The table lists 14 films with (110) faces. For each crystal it gives the mean nearest-neighbour distance, surface energy, ionisation energy and electron affinity. All values were calculated with PBE in Quantum ESPRESSO 7.5.

```
crystal        crystal structure    film  mean nearest-neighbour distance (Å)  surface energy (J/m²)  ionisation energy (eV)  electron affinity (eV)
Cs2PbCl6(110)              Fm-3m   3.8 Å                               2.7942                   0.09                   7.108                     5.4
MgO(110)               rock salt   7.5 Å                               2.0532                   2.17                   4.619                     2.7
ScN(110)               rock salt  16.0 Å                               2.1654                   2.65                   3.315                     3.2
SiO2(110)                 C222_1   8.8 Å                               1.6045                   1.53                   7.156                     4.4
Ba3ZnP2S(110)             P4/mmm   9.9 Å                               2.7239                   0.32                   3.343                     2.8
CdSe(110)            zinc blende  11.0 Å                               2.6428                   0.27                   5.670                     4.5
Pb6SeS5(110)                P2/m   7.4 Å                               2.7390                   0.32                   5.095                     4.1
CdTe(110)            zinc blende  11.7 Å                               2.8296                   0.21                   5.269                     4.0
YN(110)                rock salt   3.5 Å                               2.1604                   1.58                   2.706                     1.9
BN(110)              zinc blende   5.1 Å                               1.4854                   2.66                   6.462                     3.9
SnS2(110)                  I-42d  10.8 Å                               2.3774                   0.49                   6.569                     5.1
TiNiSi(110)         half-Heusler   7.9 Å                               2.3386                   2.35                   4.090                     4.0
PbS(110)               rock salt  10.6 Å                               2.8734                   0.47                   4.351                     4.3
NbCrO4(110)               I4_1md   9.4 Å                               1.9002                   0.89                   6.005                     5.2
```

The largest electron affinity belongs to Cs2PbCl6(110), with 5.4 eV. The smallest belongs to YN(110), with 1.9 eV. Crystals with a higher ionisation energy mostly have a larger electron affinity as well. This is a tendency, not a strict rule. BN(110) and PbS(110) go against this tendency. BN(110) has the higher ionisation energy, 6.462 eV against 4.351 eV. Yet its electron affinity is smaller, 3.9 eV against 4.3 eV. Among the crystals here, 3 contain nitrogen. For these, the electron affinity averages 3.0 eV. For all others it averages 4.2 eV.